# Calculated elastic constant C12 and volume per atom for crystals that contain selenium

The table below lists the elastic constant C12 and volume per atom of 8 crystals that contain selenium, calculated with PBE+D3(BJ) in VASP 6.6.1. We should add that the mean atomic mass does not come from the calculations, since it is fixed by the chemical formula alone.

```
crystal     structure  mean atomic mass (u)  C12 (GPa)  volume per atom (Å³)
BiPTe2Se          R3m                   115         20                 27.04
Hf2Se3S         P-3m1                   104         24                 23.53
Hf3Se5S          P3m1                   107         24                 23.76
Ga3InSe2S2       P3m1                    68         25                 24.18
Ga2SeS           P3m1                    63         26                 22.87
ScAsTeSe2         R3m                    81         26                 23.99
Mo2TeSe2S         R3m                    85         42                 20.08
BeCdSeS          P3m1                    58         43                 20.48
```

The table suggests that the elastic constant C12 generally runs against the mean atomic mass: crystals whose mean atomic mass is higher mostly have an elastic constant C12 that is lower. Mo2TeSe2S is one case that doesn't fit. Its mean atomic mass of 85 u is higher than the 68 u of Ga3InSe2S2. Its elastic constant C12 of 42 GPa is higher than the 25 GPa of Ga3InSe2S2. The elastic constant C12 ranges from 20 GPa for BiPTe2Se up to 43 GPa for BeCdSeS.